Calculated volume per atom, density and net spin moment per atom for crystals that contain copper

For 10 crystals that contain copper the volume per atom, density and net spin moment per atom were computed with PBEsol, using VASP, and the results are listed below.

\begin{tabular}{lrrrr}
\hline
crystal & structure & volume per atom (Å³) & density (g/cm³) & net moment per atom (μB) \\
\hline
ZrCuO3 & R-3 & 11.34 & 5.94 & 0.00 \\
Cr2Cu2AsP & P4mm & 12.74 & 7.32 & 0.02 \\
Mg3CdCu4O8 & Pm & 11.96 & 4.92 & 0.06 \\
CuAs2O4 & P4\_2/mbc & 14.85 & 4.43 & 0.14 \\
CoCu5 & P-3m1 & 11.18 & 9.32 & 0.26 \\
MnCuP & P-62m & 11.35 & 7.29 & 0.50 \\
CoNiCu2 & Pmmm & 10.87 & 9.35 & 0.51 \\
InCo3CuAg & P3m1 & 13.07 & 9.80 & 0.59 \\
CoNi2Cu & P-6m2 & 10.62 & 9.37 & 0.69 \\
CoCu & P3m1 & 10.85 & 9.37 & 0.77 \\
\hline
\end{tabular}

Looking at the net spin moment per atom, the range runs from 0.00 μB for ZrCuO3 up to 0.77 μB for CoCu. In most cases, a crystal whose net spin moment per atom is larger also has a density that is higher. An example that does not fit is CuAs2O4 against ZrCuO3: 0.14 μB against 0.00 μB in net spin moment per atom, but 4.43 g/cm³ against 5.94 g/cm³ in density, so the density of CuAs2O4 is lower.